The table below lists the electron affinity and minimum direct gap of 10 films that contain fluorine, all calculated with LDA in GPAW 26.7.0. We started from structures that had been relaxed with PBEsol.

| crystal | crystal structure | film | electron affinity (eV) | minimum direct gap (eV) |
|---|---|---|---|---|
| BaZnAsF(100) | P4/nmm | 6.3 Å | 3.1 | 0.825 |
| Na4H2ClF(11-20) | – | 7 Å, F at the surface | 1.3 | 2.853 |
| LiSbBr2F2(100) | Pmn2_1 | 3.9 Å | 4.0 | 2.963 |
| SnF2(001) | P4_12_12 | 6.1 Å | 3.1 | 3.065 |
| Li2TiF6(001) | P4_2/mnm | 17.8 Å | 4.0 | 4.641 |
| KSbF6(001) | Fm-3m | 13.6 Å | 4.7 | 5.191 |
| KF(001) | rock salt | 15.9 Å | 0.9 | 5.483 |
| CaLiAlF6(11-20) | P312 | 10.0 Å | 2.7 | 6.170 |
| SrF2(010) | Pnma | 7.5 Å | 1.5 | 6.175 |
| MgF2(100) | rutile | 11.6 Å | 3.5 | 6.453 |

Of all entries, KF(001) has the smallest electron affinity and KSbF6(001) the largest, at 0.9 eV and 4.7 eV respectively. We see no clear connection between minimum direct gap and electron affinity across these crystals.